This step of the workflow collects the lattice parameter a, effective electron mass and effective hole mass of 9 crystals of space group P6_3mc that contain carbon, each calculated with PBE using GPAW.

\begin{tabular}{lrrr}
\hline
crystal & a (Å) & electron mass (mₑ) & hole mass (mₑ) \\
\hline
VGaC2 & 3.314 & 0.796 & 0.5 \\
TaGaC2 & 3.439 & 0.623 & 3.1 \\
NbInC2 & 3.563 & 0.514 & 0.7 \\
NbAlC2 & 3.405 & 0.511 & 0.7 \\
Si2GeC3 & 3.154 & 0.441 & 0.6 \\
HfC & 3.679 & 0.392 & 1.0 \\
HfTiC2 & 3.649 & 0.383 & 0.7 \\
AlGaCO & 3.155 & 0.235 & 0.5 \\
AlInCO & 3.320 & 0.188 & 0.5 \\
\hline
\end{tabular}

The two ends of the lattice parameter a column are HfC, whose value of 3.679 Å is the largest, and Si2GeC3, whose value of 3.154 Å is the smallest. The lattice parameter a mostly follows the effective hole mass, so that a larger effective hole mass tends to come with a larger lattice parameter a. HfTiC2 and TaGaC2 are one counterexample. The effective hole mass of TaGaC2 (3.1 mₑ) is larger than that of HfTiC2 (0.7 mₑ), but the lattice parameter a of TaGaC2 (3.439 Å) is smaller than that of HfTiC2 (3.649 Å). Taken together, the 3 crystals in the table that contain aluminium have a mean lattice parameter a of 3.293 Å. For the other crystals, the mean is 3.466 Å.